### Computed minimum direct gap and effective electron mass of crystals with the cubic perovskite structure

The table lists minimum direct gap and effective electron mass for 11 crystals with the cubic perovskite structure, calculated at the LDA (VWN) level with FLEUR. The calculations use structures previously relaxed with PBEsol. Mean atomic masses derive from the chemical formulas, not from the calculations.

```
crystal,minimum direct gap (eV),mean atomic mass (u),electron mass (mₑ)
BaTiO3,1.8,46.6,0.552
SrTiO3,2.1,36.7,0.533
YAlO3,3.4,32.8,0.446
CsPbCl3,1.8,89.3,0.248
SnPbO3,2.4,74.8,0.240
SrSnO3,2.1,50.9,0.196
CsPbBr3,1.4,116.0,0.190
CsPbI3,1.2,144.2,0.149
TlPbI3,1.1,158.5,0.137
CsCdBr3,0.9,97.0,0.131
CsGeBr3,0.4,89.1,0.082
```

Extremes of minimum direct gap: YAlO3 at 3.4 eV and CsGeBr3 at 0.4 eV. Where the effective electron mass is larger, the minimum direct gap is usually larger too. An exception is BaTiO3: its effective electron mass is larger than that of SnPbO3 (0.552 mₑ against 0.240 mₑ), yet its minimum direct gap is smaller (1.8 eV against 2.4 eV). The trend also fails for CsPbCl3 versus SrSnO3, where the larger effective electron mass of CsPbCl3 (0.248 mₑ vs. 0.196 mₑ) is accompanied by a smaller minimum direct gap (1.8 eV vs. 2.1 eV). Along CsPbCl3 1.8 eV, CsPbBr3 1.4 eV, CsPbI3 1.2 eV, each step down the group reduces the minimum direct gap.